Calculated minimum direct gaps for crystals that contain nitrogen

Here we have 11 crystals that contain nitrogen, and the table gives their minimum direct gaps as we calculate them with HSE06 in VASP. The structures we start from come out of an earlier relaxation with PBE+D3(BJ), not with the method used here. We don't compute the mean atomic mass. It follows directly from the chemical formula.

| crystal | structure | mean atomic mass (u) | minimum direct gap (eV) |
|---|---|---|---|
| B4PN3 | P-6m2 | 14.53 | 0.380 |
| TiPbN2 | P3m1 | 70.77 | 1.085 |
| Zn2NCl | R3m | 45.05 | 1.153 |
| Zn2IN | P3m1 | 67.92 | 1.258 |
| Ti2BrN2Cl | Pmm2 | 39.85 | 1.538 |
| ZrPbN2 | P3m1 | 81.61 | 1.704 |
| HfPbN2 | P3m1 | 103.43 | 1.810 |
| YAl2N3 | P-3m1 | 30.82 | 2.595 |
| ZrIN | R-3m | 77.38 | 2.741 |
| ScB5N6 | P-62m | 15.25 | 3.965 |
| InB6N7 | Fmm2 | 19.84 | 4.626 |

Minimum direct gap goes up and down with no clear relation to mean atomic mass in these crystals. Group the 3 crystals that contain boron together, and their mean minimum direct gap comes to 2.990 eV. The rest come to 1.736 eV. In the series TiPbN2 1.085 eV, ZrPbN2 1.704 eV, HfPbN2 1.810 eV, one element moves down its group, and the minimum direct gap climbs at every step. If we scan the minimum direct gap column, InB6N7 comes out on top and B4PN3 ends up at the bottom.